# A table of density of states near the Fermi level and density for crystals that contain manganese

Here are the density of states near the Fermi level and density I calculated for 11 crystals that contain manganese, using vdW-DF-cx as implemented in SIESTA 5.4.2. The mean atomic mass in the table is not a result of the calculations but follows directly from the formula.

```json
[
  {"crystal": "MnAu2", "structure": "I4/mmm", "mean atomic mass (u)": 149.6, "DOS within 0.2 eV of the Fermi level (states/eV per atom)": 0.306, "density (g/cm³)": 15.4},
  {"crystal": "MnAuSb", "structure": "half-Heusler", "mean atomic mass (u)": 124.6, "DOS within 0.2 eV of the Fermi level (states/eV per atom)": 0.462, "density (g/cm³)": 9.4},
  {"crystal": "TiMnCo2", "structure": "Heusler", "mean atomic mass (u)": 55.2, "DOS within 0.2 eV of the Fermi level (states/eV per atom)": 0.489, "density (g/cm³)": 7.7},
  {"crystal": "Mn2NiPt", "structure": "Pmmm", "mean atomic mass (u)": 90.9, "DOS within 0.2 eV of the Fermi level (states/eV per atom)": 0.590, "density (g/cm³)": 11.3},
  {"crystal": "Mn4Te3Se", "structure": "P4mm", "mean atomic mass (u)": 85.2, "DOS within 0.2 eV of the Fermi level (states/eV per atom)": 0.803, "density (g/cm³)": 6.9},
  {"crystal": "V2MnRu", "structure": "P4/mmm", "mean atomic mass (u)": 64.5, "DOS within 0.2 eV of the Fermi level (states/eV per atom)": 0.823, "density (g/cm³)": 8.6},
  {"crystal": "MnFeCoPd", "structure": "Pmmm", "mean atomic mass (u)": 69.0, "DOS within 0.2 eV of the Fermi level (states/eV per atom)": 0.874, "density (g/cm³)": 8.9},
  {"crystal": "MnCo", "structure": "CsCl type", "mean atomic mass (u)": 56.9, "DOS within 0.2 eV of the Fermi level (states/eV per atom)": 0.901, "density (g/cm³)": 8.4},
  {"crystal": "V2MnFe", "structure": "P4/mmm", "mean atomic mass (u)": 53.2, "DOS within 0.2 eV of the Fermi level (states/eV per atom)": 0.968, "density (g/cm³)": 7.7},
  {"crystal": "Mn6CoMo", "structure": "P-6m2", "mean atomic mass (u)": 60.6, "DOS within 0.2 eV of the Fermi level (states/eV per atom)": 1.338, "density (g/cm³)": 9.1},
  {"crystal": "Mn2CoNi", "structure": "P2/m", "mean atomic mass (u)": 56.9, "DOS within 0.2 eV of the Fermi level (states/eV per atom)": 1.619, "density (g/cm³)": 8.7}
]
```

The density of states near the Fermi level ranges from 0.306 states/eV per atom for MnAu2 up to 1.619 states/eV per atom for Mn2CoNi. The density of states near the Fermi level and the mean atomic mass broadly run against each other here, so that a higher density of states near the Fermi level usually comes with a lower mean atomic mass.

Not every pair fits, though. MnFeCoPd has a density of states near the Fermi level of 0.874 states/eV per atom and TiMnCo2 one of 0.489 states/eV per atom, so MnFeCoPd is the one with the higher density of states near the Fermi level, and still its mean atomic mass of 69.0 u is higher than the 55.2 u of TiMnCo2. The 5 crystals that contain cobalt have a mean density of states near the Fermi level of 1.044 states/eV per atom, while the others average 0.659 states/eV per atom.